Table of mean nearest-neighbour distance, band gap and effective electron mass: crystals that contain nitrogen

For 8 crystals that contain nitrogen, the mean nearest-neighbour distance, band gap and effective electron mass were calculated with OFR2, using VASP. The values are collected below.

```
crystal   structure  mean nearest-neighbour distance (Å)  band gap (eV)  electron mass (mₑ)
Ga3BP2N2      P-4m2                               1.9927           0.30                0.14
Ti2N2O       Cmc2_1                               1.8455           2.20                0.94
Mg3BN3       P4/mmm                               1.7557           0.31                0.25
B2PN         Pmn2_1                               1.6873           0.48                0.64
ZnCN2          R-3m                               1.4713           2.03                0.70
Y2C3N6         C2/m                               1.4330           2.40                0.79
YScC3N6          Cm                               1.4196           2.08                0.88
Sc2C3N6        C2/m                               1.4057           1.77                0.81
```

The band gap ranges from 0.30 eV for Ga3BP2N2 up to 2.40 eV for Y2C3N6. The effective electron mass and the band gap tend to go together. A larger effective electron mass usually comes with a larger band gap. This does not hold for YScC3N6 against Y2C3N6. With 0.88 mₑ its effective electron mass is larger than the 0.79 mₑ of Y2C3N6, but its band gap is smaller: 2.08 eV compared with 2.40 eV.